Here you will find 8 point defects in crystals that contain lithium with their distance to the site's neighbours and gap between filled and empty levels, each value calculated using PBEsol as implemented in VASP 6.6.1.

| crystal | crystal structure | defect | mean distance to neighbours (Å) | gap between filled and empty levels (eV) |
|---|---|---|---|---|
| LiMnF3 | R-3 | Ni-doped, cell of 40 atoms | 2.150 | 0.0 |
| LiMgP | half-Heusler | Si-doped, cell of 48 atoms | 2.616 | 0.0 |
| LiInO2 | R-3m | N-doped, cell of 28 atoms | 2.278 | 0.3 |
| Li2NbBiO6 | R3 | Re-doped, cell of 40 atoms | 1.914 | 0.8 |
| LiNbZnO4 | P4_122 | Ta-doped, cell of 28 atoms | 2.002 | 2.9 |
| LiNbO3 | R3c | Au-doped, cell of 40 atoms | 2.521 | 2.3 |
| Li7NbO6 | R3 | Zn-doped, cell of 28 atoms | 2.101 | 0.1 |
| Li6BrCl5 | P2/m | F-doped, cell of 24 atoms | 2.424 | 4.7 |

Within this table, the gap between filled and empty levels and the distance to the site's neighbours look unrelated.